**Values of maximum shift of a host atom and outward shift of the neighbours calculated for point defects in crystals that contain copper**

Calculations with MEAM, carried out in LAMMPS, provided the maximum shift of a host atom and outward shift of the neighbours of the 6 point defects in crystals that contain copper given in the table.

| crystal | crystal structure | defect | max. shift of a host atom (Å) | mean outward shift of neighbours (Å) |
|---|---|---|---|---|
| CuPd7 | Fm-3m | Cu vacancy, cell of 31 atoms | 0.01 | 0.009 |
| CoCu5 | R-3m | Cu-on-Co antisite, cell of 24 atoms | 0.00 | 0.004 |
| NiCu2 | I4/mmm | Ni vacancy, cell of 26 atoms | 0.02 | 0.002 |
| NiCu7 | Fm-3m | Ni-on-Cu antisite (next to 12 Cu), cell of 32 atoms | 0.01 | -0.008 |
| CuPt | P4/mmm | Pt vacancy (next to 4 Cu and 8 Pt), cell of 23 atoms | 0.08 | -0.015 |
| CuPt3 | Cu3Au type | Cu-on-Pt antisite, cell of 32 atoms | 0.03 | -0.021 |

The outward shifts of the neighbours and maximum shifts of a host atom in the table are broadly anticorrelated: crystals with a larger outward shift of the neighbours mostly show a smaller maximum shift of a host atom. This trend is not followed by the Cu vacancy in CuPd7 and the Cu-on-Co antisite in CoCu5. For the Cu vacancy in CuPd7, the outward shift of the neighbours is 0.009 Å and the maximum shift of a host atom is 0.01 Å, while for the Cu-on-Co antisite in CoCu5 they are 0.004 Å and 0.00 Å. Thus the outward shift of the neighbours of the Cu vacancy in CuPd7 is larger, but its maximum shift of a host atom is larger. The outward shift of the neighbours is largest for the Cu vacancy in CuPd7 (0.009 Å) and smallest for the Cu-on-Pt antisite in CuPt3 (-0.021 Å).